Distance to the site's neighbours, change in volume per atom and density of states near the Fermi level of point defects in crystals that contain nitrogen

The table covers 9 point defects in crystals that contain nitrogen. Its columns give the distance to the site's neighbours, change in volume per atom and density of states near the Fermi level, computed with PBEsol in VASP.

| crystal | crystal structure | defect | mean distance to neighbours (Å) | change in volume (%) | DOS within 0.4 eV of the Fermi level (states/eV per atom) |
|---|---|---|---|---|---|
| Ga6AsN5 | P3m1 | 16.7% Sn | 2.35 | 7.64 | 0.199 |
| Hf3CN2 | P6_322 | 8.33% Se | 2.48 | 3.42 | 0.266 |
| Zr3CN2 | I4/mmm | Cl-doped, cell of 30 atoms | 2.54 | 3.12 | 0.272 |
| W2MoN3 | P-62c | Sn-doped, cell of 36 atoms | 2.39 | 2.66 | 0.456 |
| NbN | WC type | 5.56% S | 2.33 | 2.40 | 0.114 |
| TaNb3C2N2 | Pm | 25% B | 2.26 | 1.37 | 0.571 |
| Ti6C5N | P-3m1 | 4.17% Hf | 2.21 | 1.06 | 0.213 |
| TiN | rock salt | O-doped, cell of 32 atoms | 2.20 | 0.31 | 0.400 |
| SrN2 | I4/mmm | O-doped, cell of 24 atoms | 1.43 | −0.07 | 0.510 |

Crystals with a larger distance to the site's neighbours tend to have a larger change in volume per atom as well. The rule is not strict. Compare Cl-doped Zr3CN2 and Ga6AsN5 with 16.7% Sn. Cl-doped Zr3CN2 has the larger distance to the site's neighbours, 2.54 Å against 2.35 Å. But its change in volume per atom, 3.12 %, is smaller than the 7.64 % of Ga6AsN5 with 16.7% Sn. A near match in distance to the site's neighbours (2.35 Å for Ga6AsN5 with 16.7% Sn, 2.33 Å for NbN with 5.56% S) does not mean a near match in change in volume per atom. Here it is 7.64 % against 2.40 %.